Maximum gap near the Fermi level, change in volume per atom and distance to the site's neighbours of chlorine-doped crystals

The table lists the maximum gap near the Fermi level, change in volume per atom and distance to the site's neighbours of 10 chlorine-doped crystals, calculated with PBEsol in the unnamed code.

| crystal | crystal structure | defect | max. gap near the Fermi level (eV) | change in volume (%) | mean distance to neighbours (Å) |
|---|---|---|---|---|---|
| Nb2O5 | C2/c | Cl-doped, cell of 28 atoms | 2.408 | 5.4 | 2.4442 |
| Sr2NbAlO6 | Fm-3m | Cl-doped, cell of 40 atoms | 2.861 | 3.5 | 2.2489 |
| Pb2TeSe | R-3m | Cl-doped, cell of 28 atoms | 0.465 | 0.4 | 3.1904 |
| Ga2CdS4 | I-4 | Cl-doped, cell of 35 atoms | 1.933 | 2.0 | 2.5554 |
| ZrO2 | I4_1/amd | Cl-doped, cell of 30 atoms | 3.769 | 2.5 | 2.5212 |
| Sc2SeO2 | I4/mmm | Cl-doped, cell of 25 atoms | 1.832 | -0.2 | 3.3093 |
| ZnCdHgS3 | Cm | Cl-doped, cell of 36 atoms | 0.614 | 1.7 | 2.7592 |
| Zn2TeSe | P-4m2 | Cl-doped, cell of 32 atoms | 0.873 | 1.2 | 2.6284 |
| Mg4ZnO5 | Immm | Cl-doped, cell of 50 atoms | 3.021 | 4.3 | 2.3774 |
| BeTe | zinc blende | Cl-doped, cell of 54 atoms | 1.662 | -0.6 | 2.4861 |

Crystals with a larger distance to the site's neighbours tend to have a smaller maximum gap near the Fermi level. The trend does not hold everywhere. Compared with Cl-doped BeTe, Cl-doped Ga2CdS4 has a larger distance to the site's neighbours (2.5554 Å against 2.4861 Å), but its maximum gap near the Fermi level is larger (1.933 eV against 1.662 eV).